The following table contains the band gap and mean nearest-neighbour distance of 7 films that contain chlorine. None of the values are measured. They were obtained from calculations with PBE in Quantum ESPRESSO 7.5.

```
crystal	crystal structure	film	band gap (eV)	mean nearest-neighbour distance (Å)
GeSnCl(110)	–	9 Å, H-capped, Cl at the surface	0.0	2.409
FeCl2(100)	rutile	8.9 Å	0.0	2.409
K2PtCl6(111)	Fm-3m	5.8 Å	2.1	2.553
Y2Cl3(010)	C2/m	3.8 Å	0.2	2.622
Cs2PtI3Cl3(11-20)	R3m	16.1 Å	1.2	2.764
BaBrCl(100)	P4/nmm	7.4 Å	4.7	3.096
CsK3Cl4(11-20)	R-3m	6.9 Å	4.0	3.171
```

As a rule, though not without exceptions, the crystals whose band gap is larger are also those whose mean nearest-neighbour distance is larger. Not every pair follows this rule. With 2.1 eV against 0.2 eV, K2PtCl6(111) has a larger band gap than Y2Cl3(010), but its mean nearest-neighbour distance is smaller: 2.553 Å compared with 2.622 Å.